Surface energy, band gap and ionisation energy for a set of films that contain oxygen

In GPAW 26.7.0, we ran PBE calculations on 9 films that contain oxygen. The table holds the resulting surface energy, band gap and ionisation energy.

| crystal | crystal structure | film | surface energy (J/m²) | band gap (eV) | ionisation energy (eV) |
|---|---|---|---|---|---|
| TiO2(100) | Pbcn | 4.6 Å | 1.002 | 3.1 | 7.90 |
| SiGeO4(010) | Cc | 13.3 Å | 1.065 | 2.7 | 7.46 |
| SiO2(100) | P4_12_12 | 12.7 Å | 1.892 | 2.3 | 7.25 |
| TaAlO4(001) | C2/m | 6.2 Å | 0.692 | 4.3 | 6.81 |
| MgZnO2(010) | Pmc2_1 | 11.4 Å | 0.919 | 2.1 | 6.32 |
| KSbO3(11-20) | R-3 | 11.0 Å | 0.546 | 2.3 | 6.27 |
| Na2TaNbO6(11-20) | R-3 | 5.5 Å | 0.688 | 3.5 | 5.95 |
| SrCuO2(001) | Cmcm | 4.0 Å | 0.761 | 0.4 | 4.21 |
| Na2HgO2(100) | I4/mmm | 6.9 Å | 0.499 | 0.9 | 3.19 |

- On the whole, the surface energy rises with the ionisation energy: where the ionisation energy is higher, the surface energy is mostly higher too.
- One exception is TiO2(100), whose ionisation energy of 7.90 eV is higher than the 7.25 eV of SiO2(100), whilst its surface energy, 1.002 J/m², is lower than 1.892 J/m².
- The ionisation energy ranges from 3.19 eV for Na2HgO2(100) to 7.90 eV for TiO2(100).